The table lists the minimum direct gap and electron affinity of 8 films with (110) faces, which we calculate with RPBE in SIESTA.

| crystal | crystal structure | film | minimum direct gap (eV) | electron affinity (eV) |
|---|---|---|---|---|
| SiGeO4(110) | I4_1md | 4.3 Å | 2.8 | 5.7 |
| BSb(110) | zinc blende | 3.7 Å | 1.7 | 3.8 |
| TiO2(110) | – | 8 Å, O at the surface | 2.6 | 4.0 |
| KNaAu2(110) | P4/mmm | 5.3 Å | 0.4 | 2.6 |
| LuN(110) | rock salt | 10.1 Å | 0.8 | 2.0 |
| Sn4PbTe5(110) | I4/mmm | 6.4 Å | 0.8 | 3.3 |
| ZrSiO4(110) | I4_1/amd | 9.4 Å | 4.2 | 3.5 |
| AlN(110) | zinc blende | 4.7 Å | 2.0 | 3.4 |

Sorting by minimum direct gap, we find that the electron affinity mostly rises along with it. A comparison of ZrSiO4(110) and TiO2(110) runs against this tendency. ZrSiO4(110) has the larger minimum direct gap of the two (4.2 eV against 2.6 eV), while its electron affinity (3.5 eV) is smaller than that of TiO2(110) (4.0 eV). For the 3 crystals that contain oxygen, the mean electron affinity is 4.4 eV, compared with 3.0 eV for the rest. The electron affinity spans from 2.0 eV for LuN(110) to 5.7 eV for SiGeO4(110).